### Band gap and density for crystals of space group I4_1/amd that contain oxygen: calculated values

We computed band gap and density with PBE in the unnamed plane-wave code for 9 crystals of space group I4_1/amd that contain oxygen, and the table gives the results.

| crystal | band gap (eV) | density (g/cm³) |
|---|---|---|
| Pb2O | 0.0 | 10.5 |
| Cu2O | 0.1 | 6.5 |
| BiVO4 | 2.7 | 6.1 |
| ZrO2 | 3.9 | 4.7 |
| SnO2 | 1.3 | 5.9 |
| SiO2 | 5.8 | 3.8 |
| CaC4O4 | 3.8 | 2.0 |
| Ir2O | 0.0 | 16.8 |
| HfO2 | 4.4 | 8.1 |

There is a clear tendency in the table for a larger band gap to come with a lower density. The tendency does not hold for HfO2 and SnO2. The band gap is 4.4 eV for HfO2 and 1.3 eV for SnO2, while the density is 8.1 g/cm³ and 5.9 g/cm³ respectively, so the density of HfO2 is higher.